**Computed effective electron mass, volume per atom and minimum direct gap for a set of crystals of space group Cmc2_1**

This memo collects calculated effective electron mass, volume per atom and minimum direct gap for 10 crystals of space group Cmc2_1. The calculations were run with PBEsol in VASP 6.6.1.

```
crystal   electron mass (mₑ)  volume per atom (Å³)  minimum direct gap (eV)
Zn2CdSe3                 0.1                24.234                    0.960
Ag5BiS4                  0.2                20.132                    0.489
In4CO4                   0.2                18.475                    1.101
ScIn2N3                  0.4                15.038                    1.701
Ga4CO4                   0.3                13.634                    2.745
Mg2AsN3                  0.3                12.071                    2.732
Li2SnO3                  0.4                11.939                    2.082
Ti3N2O3                  1.3                11.374                    1.799
In2BN3                   0.2                11.333                    1.229
Al2GaN3                  0.3                10.760                    3.366
```

- In most cases, a larger volume per atom goes together with a smaller minimum direct gap.
- One exception: Ga4CO4 has a larger volume per atom than In2BN3 (13.634 Å³ against 11.333 Å³), while the minimum direct gap of Ga4CO4 is larger (2.745 eV against 1.229 eV).
- Of the crystals in the table, Al2GaN3 has the largest minimum direct gap, at 3.366 eV, and Ag5BiS4 has the smallest, at 0.489 eV.